Calculations with PBE in VASP give the maximum atomic spin moment and volume per atom of the 11 crystals of space group P-3m1 listed here.

| crystal | max. spin moment of an atom (μB) | volume per atom (Å³) |
|---|---|---|
| V6BC3 | 0.00 | 10.36 |
| LaYTi2O6 | 0.15 | 13.67 |
| Ti5Mn2Os21 | 0.47 | 14.31 |
| ZrHfVN3 | 0.65 | 10.88 |
| ZrTi6Co3Pt18 | 1.00 | 15.07 |
| V7Pt18Ir3 | 1.45 | 14.88 |
| CoIr | 1.78 | 13.02 |
| Fe5CoTe6 | 1.93 | 18.48 |
| CaGaFe | 2.46 | 20.82 |
| FePt2 | 3.01 | 14.68 |
| LiTl2FeF6 | 4.12 | 16.29 |

The maximum atomic spin moment generally follows the volume per atom. A larger volume per atom usually comes with a larger maximum atomic spin moment, though not in every case. The trend does not hold everywhere. Compared with ZrHfVN3, LaYTi2O6 has a larger volume per atom (13.67 Å³ against 10.88 Å³), but its maximum atomic spin moment is smaller (0.15 μB against 0.65 μB). The maximum atomic spin moment ranges from 0.00 μB for V6BC3 to 4.12 μB for LiTl2FeF6.